Electronic permittivity, static permittivity and density across a set of crystals that contain oxygen

For 13 crystals that contain oxygen the table gives electronic permittivity, static permittivity and density. The numbers were calculated with PBEsol, run in VASP.

```
crystal    structure  electronic relative permittivity  static relative permittivity  density (g/cm³)
SrCaC2O6         R-3                              2.74                            11              3.1
SiGeSnO6          P1                              3.08                             6              4.0
Al3InO6         C2/m                              3.47                            11              4.5
Li2CdSiO4       C2/m                              3.75                            13              4.7
Mg4ZnCdO6       P2/m                              3.94                            17              5.1
LuAl2InO6         R3                              4.12                            14              7.2
MgZnIn4O8      F-43m                              4.38                            10              6.3
InAsO4        I4_1/a                              4.83                            17              6.4
VInO4       I4_1/amd                              4.84                            21              5.2
ZrGe2SnO6        R3m                              4.95                            16              5.4
ZrHf3O8        P-42m                              5.25                            61              9.6
TaAsO4            Pc                              5.46                            18              7.0
Ti3GeO8           P2                              6.81                            48              4.8
```

ZrHf3O8 has the highest density in the table, 9.6 g/cm³, while SrCaC2O6 has the lowest, 3.1 g/cm³. As the density goes up, the electronic permittivity mostly goes up with it. LuAl2InO6 breaks this: its density is higher than that of Ti3GeO8, 7.2 g/cm³ against 4.8 g/cm³, yet its electronic permittivity is lower, 4.12 against 6.81.